### Calculated density and formation energy of crystals of three elements

The following 17 crystals of three elements were calculated with PBEsol in Quantum ESPRESSO, and the table gives their density and formation energy.

\begin{tabular}{lrrr}
\hline
crystal & structure & density (g/cm³) & formation energy (eV/atom) \\
\hline
Ga4SbAs3 & P3m1 & 5.384 & -0.23 \\
TiNiSi2 & Pmmn & 5.194 & -0.58 \\
Zn2SeS & R-3m & 5.910 & -0.47 \\
RbHgBr3 & cubic perovskite & 5.199 & -1.09 \\
Mg3AsP & Cmme & 2.654 & -0.45 \\
MgRh2O4 & spinel & 6.282 & -1.32 \\
TiAl2Co3 & P-3m1 & 6.601 & -0.59 \\
ZnSiS3 & Cc & 3.104 & -0.68 \\
TiTaC2 & P-6m2 & 8.499 & -0.60 \\
CdSnSe2 & R-3m & 6.666 & -0.45 \\
Ba4Te3Se & Pm-3m & 5.194 & -1.82 \\
HfWO4 & I4\_1md & 10.024 & -2.64 \\
MgZnSe2 & R-3m & 5.326 & -0.81 \\
ScAl2P3 & P-6m2 & 3.183 & -0.72 \\
HgCdTe2 & R-3m & 8.687 & -0.14 \\
Ga3Sb2P & I-4m2 & 5.255 & -0.16 \\
HfTi2N3 & R32 & 8.474 & -1.58 \\
\hline
\end{tabular}

At the upper end of the formation energy range is HgCdTe2 with −0.14 eV/atom. At the lower end is HfWO4 with −2.64 eV/atom. Within this set, the density does not follow the formation energy in any evident way.